### Effective hole mass and band gap of crystals of space group Amm2

The table below lists the effective hole mass and band gap of 6 crystals of space group Amm2, all calculated with PW91 in GPAW. The crystal structures used here had been relaxed beforehand with PBEsol.

```
crystal,hole mass (mₑ),band gap (eV)
Al2GaInSbAs3,0.1,0.5
Al2In2SbP3,0.2,0.6
GaB3P4,0.3,0.4
CaZnCd2O4,0.5,0.6
HfTiPb2O6,0.5,2.3
TaSbO5,2.0,1.3
```

There is a general tendency in the table for the band gap to increase as the effective hole mass increases. Not every pair follows the trend. Compare GaB3P4 and Al2GaInSbAs3: the effective hole mass is 0.3 mₑ for GaB3P4 and 0.1 mₑ for Al2GaInSbAs3, while the band gap is 0.4 eV and 0.5 eV, so here the band gap is smaller for the crystal whose effective hole mass is larger. Grouping the crystals gives the following means for the effective hole mass: 1.0 mₑ for the 3 that contain oxygen, and 0.2 mₑ for the remainder.